For 6 crystals of space group P2/m that contain nitrogen, the table shows the minimum direct gaps. These were obtained from LDA calculations in GPAW 26.7.0. The crystal structures had been relaxed with PBEsol before these calculations. The mean atomic mass depends only on the formula, not on the calculations.

```
crystal	mean atomic mass (u)	minimum direct gap (eV)
GaAlN2	31.2	2.277
ScInN2	46.9	1.298
ScGaN2	35.7	1.017
YSc2InN4	43.7	0.699
LuSc2InN4	54.5	0.600
ScAlN2	25.0	0.564
```

The minimum direct gap ranges from 0.564 eV for ScAlN2 to 2.277 eV for GaAlN2. In this table, the mean atomic mass and the minimum direct gap show no clear relation. Consider ScAlN2 0.564 eV, ScGaN2 1.017 eV, ScInN2 1.298 eV. Only one element changes, going down its group. The minimum direct gap grows each time.